Point defects in crystals that contain selenium: distance to the site's neighbours and maximum gap near the Fermi level

We used GPAW with r2SCAN to calculate the distance to the site's neighbours and maximum gap near the Fermi level of 9 point defects in crystals that contain selenium. The table shows the values.

```
crystal     crystal structure                             defect  mean distance to neighbours (Å)  max. gap near the Fermi level (eV)
Cd4Te3Se                 Amm2                             25% Ga                           2.7347                                 0.4
SnBiSbSe4                   –  Ge-doped, sheet, cell of 28 atoms                           2.8972                                 0.5
Ga2Se3                     Cc                             25% Ge                           2.5246                                 0.8
Cd3Te2Se                 P31m                             25% As                           2.5925                                 0.8
ZnCdSe2                  P3m1         Al-doped, cell of 32 atoms                           2.4718                                 1.1
WSeS                        –                      25% Bi, sheet                           2.8756                                 1.1
Li2Cu2TeSe               P4mm         As-doped, cell of 24 atoms                           2.6205                                 1.2
MgZnCd2Se4               Amm2         Na-doped, cell of 32 atoms                           2.7237                                 1.5
Ba3SeS2                 P-6m2                           16.7% La                           3.0528                                 1.7
```

The distance to the site's neighbours and the maximum gap near the Fermi level show no clear relation in this table. Ba3SeS2 with 16.7% La has the largest distance to the site's neighbours, at 3.0528 Å, and Al-doped ZnCdSe2 the smallest, at 2.4718 Å. Ge-doped SnBiSbSe4 and WSeS with 25% Bi are close in distance to the site's neighbours (2.8972 Å, 2.8756 Å) but not in maximum gap near the Fermi level (0.5 eV, 1.1 eV).